Calculated volume per atom and lattice parameter c of crystals of space group Pna2_1

We calculated the volume per atom and lattice parameter c of 13 crystals of space group Pna2_1 with PBE, using CP2K 2026.2, and list them in the following table. With PBE, calculated volumes are usually a little too large. The densities are correspondingly a little too low.

| crystal | volume per atom (Å³) | c (Å) |
|---|---|---|
| CO2 | 7.8 | 4.0719 |
| CdAs2 | 28.9 | 5.6857 |
| CdSb2 | 37.7 | 6.2891 |
| SnO2 | 21.5 | 5.4707 |
| MgSiN2 | 11.0 | 5.0524 |
| WMoC | 12.5 | 4.7337 |
| GeO2 | 16.3 | 5.1360 |
| GaInN2 | 13.9 | 5.5364 |
| TiWC | 12.5 | 4.7629 |
| VWC | 11.7 | 4.6251 |
| ZnGeN2 | 11.9 | 5.2700 |
| CdP2 | 24.2 | 5.2628 |
| SiO2 | 15.3 | 5.0603 |

Of all entries, CdSb2 has the largest lattice parameter c, at 6.2891 Å, and CO2 the smallest lattice parameter c, at 4.0719 Å. Crystals with a larger lattice parameter c tend to have a larger volume per atom as well. The trend does not hold for GaInN2 and CdP2, among others: GaInN2 has the larger lattice parameter c of the two (5.5364 Å against 5.2628 Å) but a smaller volume per atom (13.9 Å³ against 24.2 Å³). The lattice parameter c increases steadily down the group: CdP2 5.2628 Å, CdAs2 5.6857 Å, CdSb2 6.2891 Å. ZnGeN2 and CdP2 have nearly the same lattice parameter c, 5.2700 Å and 5.2628 Å, but their volume per atom differs clearly, 11.9 Å³ against 24.2 Å³. The 4 crystals that contain carbon have a mean lattice parameter c of 4.5484 Å, the others one of 5.4182 Å.